## Calculated electron affinity and band gap of films that contain aluminium

For 20 films that contain aluminium, the electron affinity and band gap come from calculations with r2SCAN in GPAW 26.7.0. The table collects them.

| crystal | crystal structure | film | electron affinity (eV) | band gap (eV) |
|---|---|---|---|---|
| AlGa2Sb3(11-20) | P3m1 | 6.6 Å | 4.66 | 0.276 |
| AlIn2SbAs2(100) | Imm2 | 6.5 Å | 4.56 | 0.533 |
| Al3SbAs2(110) | – | 12 Å, Sb at the surface | 4.23 | 0.733 |
| Al2InSb3(100) | Imm2 | 8.9 Å | 3.94 | 1.087 |
| AlIn2As3(010) | Imm2 | 18.9 Å | 4.05 | 1.144 |
| AlGaSbAs(11-20) | R3m | 8.3 Å | 4.02 | 1.150 |
| Al7As5P2(110) | – | 14 Å, P at the surface | 4.43 | 1.189 |
| AlAs(110) | – | 14 Å, As at the surface | 4.38 | 1.229 |
| Al4Sb2AsP(010) | Cm | 8.3 Å | 4.13 | 1.242 |
| AlIn2SbP2(010) | Imm2 | 4.3 Å | 3.43 | 1.247 |
| AlGa4As5(100) | Imm2 | 8.1 Å | 3.94 | 1.392 |
| AlGa2As3(010) | Cmc2_1 | 10.4 Å | 3.76 | 1.540 |
| AlInAsP(100) | Pmn2_1 | 8.2 Å | 3.92 | 1.722 |
| GaAlAs2(010) | Cm | 10.0 Å | 3.81 | 1.751 |
| Al2PN(11-20) | P3m1 | 7.0 Å | 3.49 | 1.991 |
| AlInO3(10-10) | P6_3/mmc | 5.7 Å | 4.11 | 2.111 |
| AlP(11-20) | wurtzite | 7.7 Å | 3.82 | 2.296 |
| AlN(110) | zinc blende | 7.8 Å | 2.77 | 2.844 |
| AlBN2(11-20) | R3m | 8.5 Å | 2.17 | 3.042 |
| NbAlO4(001) | C2/m | 18.5 Å | 3.50 | 3.668 |

Of all crystals in the table, NbAlO4(001) has the largest band gap and AlGa2Sb3(11-20) the smallest. In general, a larger electron affinity goes with a smaller band gap. AlInO3(10-10) and AlIn2SbP2(010) break the tendency. With 4.11 eV, AlInO3(10-10) has a larger electron affinity than AlIn2SbP2(010), which has 3.43 eV. Yet the band gap of AlInO3(10-10), 2.111 eV, is larger than that of AlIn2SbP2(010), 1.247 eV. Likewise, Al4Sb2AsP(010) and Al2InSb3(100) run against the tendency. For Al4Sb2AsP(010), the electron affinity is 4.13 eV and the band gap is 1.242 eV. For Al2InSb3(100), the values are 3.94 eV and 1.087 eV. So Al4Sb2AsP(010) has the larger electron affinity but the larger band gap. Of the crystals in the table, 3 contain nitrogen. They average 2.626 eV in band gap. The remaining crystals average 1.430 eV.